Band gaps computed for crystals of three elements

Calculations with PBE+D3(BJ) in CP2K 2026.2 give the band gaps of the 6 crystals of three elements shown in the table. Structural relaxation was carried out separately, with PBEsol, prior to these calculations. Note on the columns: the mean atomic mass is obtained from the formula, not from the calculations.

```
crystal,structure,band gap (eV),mean atomic mass (u)
AgAuSn2,Pmma,0.00,136
BiSbSe4,P-6m2,0.00,108
Zn2SeS,P2,1.15,60
MgSe2O5,C2/c,3.24,33
MgSiN2,I-42d,3.53,20
AlGaF6,P4/mmm,5.20,26
```

The band gap and the mean atomic mass tend to run in opposite directions: where the band gap is larger, the mean atomic mass is usually lower. Compare AlGaF6 and MgSiN2: the band gap is 5.20 eV for AlGaF6 and 3.53 eV for MgSiN2, so AlGaF6 has the larger band gap. Its mean atomic mass, however, is higher: 26 u against 20 u. Band gaps calculated with PBE+D3(BJ) are usually smaller than measured ones.